# Tabulated mean nearest-neighbour distance and density for crystals of space group Imm2 that contain germanium

The mean nearest-neighbour distance and density of 13 crystals of space group Imm2 that contain germanium were calculated with LDA by means of SIESTA 5.4.2. The values are reported in the table below. The mean atomic mass is included for comparison. It is obtained from the formula rather than from the calculations.

| crystal | mean nearest-neighbour distance (Å) | density (g/cm³) | mean atomic mass (u) |
|---|---|---|---|
| Si5Ge | 2.35 | 2.9 | 36 |
| Si3Ge2 | 2.38 | 3.7 | 46 |
| Si5GeC4 | 1.94 | 3.7 | 26 |
| Si4Ge2SnC3 | 2.02 | 4.4 | 41 |
| Ge9Sn | 2.47 | 5.4 | 77 |
| Ge5Sn | 2.48 | 5.4 | 80 |
| GeSn | 2.61 | 5.6 | 96 |
| Ge5C | 2.15 | 5.6 | 63 |
| Cu2GeSe3 | 2.38 | 5.7 | 73 |
| Cu2GeTe3 | 2.55 | 6.1 | 97 |
| GeSn2C2 | 2.11 | 6.6 | 67 |
| Au2GeTe3 | 2.67 | 7.8 | 142 |
| Co8SiGe3 | 2.30 | 9.3 | 60 |

- The mean atomic mass and the mean nearest-neighbour distance are broadly related in the same sense, a higher mean atomic mass usually going with a larger mean nearest-neighbour distance.
- Comparison of GeSn2C2 with Si5Ge shows a departure from this pattern. The mean atomic mass of GeSn2C2 is higher (67 u compared with 36 u), whereas its mean nearest-neighbour distance is smaller (2.11 Å compared with 2.35 Å).
- The values of the mean nearest-neighbour distance extend from 1.94 Å, obtained for Si5GeC4, up to 2.67 Å, obtained for Au2GeTe3.